This table holds calculated band gaps for 9 crystals that contain silicon, obtained with PBE0@PBE in GPAW. The geometries used here came from an earlier relaxation with r2SCAN. The mean atomic mass was not a calculated result but followed from the formula.

```
crystal    structure  band gap (eV)  mean atomic mass (u)
HfSiC2        P6_3mc           2.38                  57.6
SiGe            Ama2           1.64                  50.4
Si2Ge           Imm2           1.65                  42.9
SiGeSn2O8        I-4           4.16                  38.8
HfSi5N8         R-3m           3.96                  30.8
Si3Ge3N8        Imm2           4.13                  29.6
SiGeO4            C2           7.25                  27.5
K2CaSiO4       I-42m           5.83                  26.3
Si2CO6          C222           8.76                  18.2
```

Of all entries, the band gap was largest for Si2CO6 (8.76 eV) and smallest for SiGe (1.64 eV). As a tendency, crystals with a larger band gap showed a lower mean atomic mass.

A counterexample was HfSiC2 compared with SiGe. Its band gap of 2.38 eV exceeded the 1.64 eV of SiGe, but its mean atomic mass of 57.6 u was higher than the 50.4 u of SiGe. For the crystals that contain oxygen, 4 in all, the mean band gap came to 6.50 eV. The others averaged 2.75 eV.